For 10 films with (110) faces I have computed the ionisation energy, electron affinity, mean nearest-neighbour distance and band gap with PBEsol, using SIESTA. The results are collected in the table below.

| crystal | crystal structure | film | ionisation energy (eV) | electron affinity (eV) | mean nearest-neighbour distance (Å) | band gap (eV) |
|---|---|---|---|---|---|---|
| CdPdO2(110) | Pmna | 3.5 Å | 5.50 | 4.872 | 1.998 | 0.626 |
| CdF2(110) | fluorite | 3.9 Å | 7.77 | 4.559 | 2.235 | 3.207 |
| ZnGeAs2(110) | I-42d | 4.1 Å | 5.38 | 4.350 | 2.397 | 1.032 |
| CuCl(110) | zinc blende | 7.5 Å | 5.52 | 3.965 | 2.272 | 1.557 |
| MgTe2(110) | Pa-3 | 5.0 Å | 4.90 | 3.923 | 2.806 | 0.979 |
| GaCuSe2(110) | I-42d | 3.9 Å | 5.64 | 3.704 | 2.374 | 1.938 |
| LaNiBi(110) | half-Heusler | 9.4 Å | 3.25 | 2.769 | 2.636 | 0.483 |
| TlBr(110) | rock salt | 9.3 Å | 5.27 | 2.535 | 3.117 | 2.730 |
| CsTlICl(110) | P4mm | 13.7 Å | 4.74 | 1.785 | 3.128 | 2.959 |
| Na2ClF(110) | P4/mmm | 10.6 Å | 6.62 | 1.371 | 2.458 | 5.245 |

No crystal in the table exceeds CdF2(110) in ionisation energy (7.77 eV), and none falls below LaNiBi(110) (3.25 eV). Looking down the table, I see that the crystals with a higher ionisation energy mostly show a smaller mean nearest-neighbour distance. Consider Na2ClF(110) and CdPdO2(110). The ionisation energy is 6.62 eV for Na2ClF(110) and 5.50 eV for CdPdO2(110), so Na2ClF(110) has the higher ionisation energy. Its mean nearest-neighbour distance, however, is larger: 2.458 Å, as against 1.998 Å.